Table of density of states near the Fermi level and surface energy for films that contain gallium

For 7 films that contain gallium, we calculated the density of states near the Fermi level and surface energy with PBEsol, running VASP. Here is what came out.

| crystal | crystal structure | film | DOS within 0.2 eV of the Fermi level (states/eV per atom) | surface energy (J/m²) |
|---|---|---|---|---|
| AlGaIrRu(110) | P4mm | 6.3 Å | 0.92 | 2.2 |
| V2Ga5(100) | P4/mbm | 8.9 Å | 0.84 | 1.8 |
| Mn2GaB(010) | Pmn2_1 | 6.5 Å | 0.56 | 1.7 |
| GaNi2Sb(100) | Pmn2_1 | 5.5 Å | 0.65 | 1.4 |
| Ga4Ni3(001) | C2/m | 9.1 Å | 0.53 | 1.3 |
| GaSb(100) | I-4m2 | 13.6 Å | 0.44 | 0.5 |
| Ga2BiAs(11-20) | R3m | 6.4 Å | 0.13 | 0.5 |

Where the density of states near the Fermi level is higher, the surface energy is usually higher too. Compare GaNi2Sb(100) with Mn2GaB(010). The density of states near the Fermi level is higher for GaNi2Sb(100) (0.65 states/eV per atom against 0.56 states/eV per atom), but the surface energy of GaNi2Sb(100) is lower (1.4 J/m² against 1.7 J/m²). Of the crystals in the table, AlGaIrRu(110) has the highest density of states near the Fermi level, at 0.92 states/eV per atom, and Ga2BiAs(11-20) the lowest, at 0.13 states/eV per atom.